On the in-plane Young's modulus and mean nearest-neighbour distance of single layers

Below are in-plane Young's modulus and mean nearest-neighbour distance of 9 single layers, all computed with PET-OMAD-S using UPET 0.3.1.

\begin{tabular}{lrr}
\hline
crystal & in-plane Young's modulus (N/m) & mean nearest-neighbour distance (Å) \\
\hline
Bi & 30.97 & 2.9879 \\
GeSb2Te4 & 55.40 & 2.9506 \\
CdCl2 & 26.79 & 2.6297 \\
Sn2SeS & 30.59 & 2.6262 \\
GaInTeSe & 44.33 & 2.6212 \\
Ga2TeSe2 & 85.17 & 2.6080 \\
HfWTe3S & 56.67 & 2.5919 \\
TaSeS & 76.33 & 2.4994 \\
Al3BN4 & 130.60 & 1.6206 \\
\hline
\end{tabular}

- Crystals whose in-plane Young's modulus is higher tend to have a smaller mean nearest-neighbour distance.
- Compared with CdCl2, Bi has a higher in-plane Young's modulus (30.97 N/m, 26.79 N/m) and still a larger mean nearest-neighbour distance (2.9879 Å, 2.6297 Å).
- GeSb2Te4 is another exception: its in-plane Young's modulus is higher than that of Sn2SeS (55.40 N/m against 30.59 N/m), yet its mean nearest-neighbour distance is larger (2.9506 Å against 2.6262 Å).
- Al3BN4 shows the highest in-plane Young's modulus here (130.60 N/m), while CdCl2 shows the lowest (26.79 N/m).